Minimum direct gap, electron affinity and ionisation energy in a set of films that contain aluminium

I used SIESTA with AM05 to calculate the minimum direct gap, electron affinity and ionisation energy of 15 films that contain aluminium, and the table lists the results. The structures used here had previously been relaxed with PBE.

```
crystal            crystal structure    film  minimum direct gap (eV)  electron affinity (eV)  ionisation energy (eV)
Al2O3(0001)                     R-3c   8.7 Å                     4.86                   1.731                    6.57
Sc2AlIn2N5(010)                 Imm2   6.8 Å                     1.21                   2.742                    3.96
AlH3(11-20)                     R-3c   4.5 Å                     2.81                   3.357                    6.12
AlGa2InAs4(11-20)                R3m   4.1 Å                     1.89                   3.370                    5.20
Ga3AlAs4(010)                     Cm   4.1 Å                     1.90                   3.418                    5.22
Al2InSb3(11-20)                 P3m1   4.5 Å                     1.47                   3.446                    4.88
AlInAs2(11-20)                   R3m   4.2 Å                     1.90                   3.454                    5.31
Al5GaAs6(10-10)                 P31m  18.2 Å                     1.63                   3.755                    5.10
Al2GaAs2P(010)                  Imm2  18.0 Å                     1.62                   4.108                    5.13
Al2GaInN4(11-20)                P3m1   4.9 Å                     1.04                   4.114                    5.16
Al5As3P2(11-20)                  R3m   8.0 Å                     1.44                   4.144                    5.35
Al2BiAs(11-20)                  P3m1   6.4 Å                     0.60                   4.192                    4.50
AlGaIn2N4(010)                    Cm   6.7 Å                     1.11                   4.245                    5.34
Al4SbAs2P(11-20)                 R3m  10.2 Å                     0.82                   4.343                    4.82
Al4GeO8(001)                    C2/m   7.6 Å                     1.54                   5.095                    6.63
```

Among these crystals, the minimum direct gap reaches its maximum of 4.86 eV for Al2O3(0001) and its minimum of 0.60 eV for Al2BiAs(11-20). Where one crystal has a larger minimum direct gap than another, its electron affinity is in most cases smaller. The tendency does not hold for AlInAs2(11-20) and Sc2AlIn2N5(010). The minimum direct gap is 1.90 eV for AlInAs2(11-20) and 1.21 eV for Sc2AlIn2N5(010), so it is larger for AlInAs2(11-20), whereas the electron affinity of AlInAs2(11-20) (3.454 eV) is larger than that of Sc2AlIn2N5(010) (2.742 eV).